The table below lists the density and volume per atom of 9 crystals that contain bismuth, calculated with PET-OMAD-S in UPET. The mean atomic mass is not a result of the calculations. It follows directly from the formula. Whether each of these crystals can be synthesised is not something these calculations reveal, and some of them exist only on paper.

| crystal | density (g/cm³) | volume per atom (Å³) | mean atomic mass (u) |
|---|---|---|---|
| InBi2N3 (Immm) | 10.50 | 15.2 | 95.8 |
| Y3ScNi4Bi4 (P-43m) | 9.00 | 21.2 | 115.2 |
| AlInBi2 (Pmmm) | 8.57 | 27.1 | 139.9 |
| InAu4Bi (R3) | 15.31 | 20.1 | 185.3 |
| CuBiS2 (Amm2) | 7.17 | 19.5 | 84.2 |
| Li2BiSbO4 (Pmma) | 6.48 | 13.1 | 51.1 |
| RuBiO3 (R3c) | 10.12 | 11.8 | 71.6 |
| B12BiSb2As3P6 (Pm) | 5.06 | 13.6 | 41.4 |
| Pt8Bi2Te (P4/mmm) | 17.49 | 18.2 | 191.5 |

On the whole, the mean atomic mass follows the density: where the density is higher, the mean atomic mass is usually higher too. One departure from the trend: InBi2N3 has a higher density than AlInBi2 (10.50 g/cm³ versus 8.57 g/cm³), while its mean atomic mass is lower (95.8 u versus 139.9 u). The comparison is explained by the volumes per atom. Those of AlInBi2 and InBi2N3 are 27.1 Å³ and 15.2 Å³, respectively, so the greater room taken by the atoms of AlInBi2 gives it the lower density even though they are heavier, density being mass per atom over volume per atom. The density ranges from 5.06 g/cm³ for B12BiSb2As3P6 to 17.49 g/cm³ for Pt8Bi2Te.